Overview of Poisson's ratio and Debye temperature for crystals of three elements

Below are 8 crystals of three elements with their Poisson's ratio and Debye temperature. All values were calculated with rigid-ion Morse in LAMMPS 22 Jul 2025.

| crystal | structure | Poisson's ratio | elastic Debye temperature (K) |
|---|---|---|---|
| MgZn6O7 | Imm2 | 0.38 | 388.21 |
| Li4SnO4 | Cmcm | 0.33 | 480.60 |
| Ca4ZnO5 | R-3m | 0.31 | 526.49 |
| CaZnO2 | R-3m | 0.30 | 524.65 |
| ZnSiO3 | Pnma | 0.29 | 750.33 |
| Si3GeO8 | P2/m | 0.29 | 913.28 |
| Ti2Sn3O10 | P-42_1m | 0.26 | 666.90 |
| ZnNi3O4 | Pm-3m | 0.25 | 647.74 |

There is a general tendency for the Debye temperature to be lower where the Poisson's ratio is higher. Si3GeO8 has a higher Poisson's ratio than ZnNi3O4 (0.29 against 0.25), but its Debye temperature, 913.28 K, is higher than that of ZnNi3O4, 647.74 K. The Debye temperature ranges from 388.21 K for MgZn6O7 up to 913.28 K for Si3GeO8.